Calculations with revPBE+D4 in VASP 6.6.1 supplied the volume per atom and density for the 9 crystals that contain oxygen listed here. The column for mean atomic mass stands apart from the others, since it is obtained from the formula alone.

\begin{tabular}{lrrrr}
\hline
crystal & structure & volume per atom (Å³) & mean atomic mass (u) & density (g/cm³) \\
\hline
Sr3SnO & Pm-3m & 27.60 & 79.5 & 4.8 \\
SnO & P4/nmm & 17.11 & 67.4 & 6.5 \\
BaZrO3 & cubic perovskite & 15.05 & 55.3 & 6.1 \\
WO3 & P4/nmm & 14.13 & 58.0 & 6.8 \\
BaTiO3 & P4mm & 13.26 & 46.6 & 5.8 \\
KTaO3 & cubic perovskite & 13.01 & 53.6 & 6.8 \\
SnO2 & fluorite & 11.11 & 50.2 & 7.5 \\
HfSiO4 & I4\_1/amd & 10.77 & 45.1 & 7.0 \\
HfO2 & Pnma & 9.85 & 70.2 & 11.8 \\
\hline
\end{tabular}

Of all the entries, HfO2 shows the highest density and Sr3SnO the lowest: 11.8 g/cm³ against 4.8 g/cm³. Where the volume per atom is larger, the density is generally lower. The tendency does not hold everywhere. For SnO, the volume per atom is 17.11 Å³, above the 13.26 Å³ of BaTiO3, but the density of SnO, 6.5 g/cm³, is higher than that of BaTiO3, 5.8 g/cm³. The atoms of SnO take up more room than those of BaTiO3, yet SnO is the denser crystal. The reason is its higher mean atomic mass, 67.4 u compared with 46.6 u.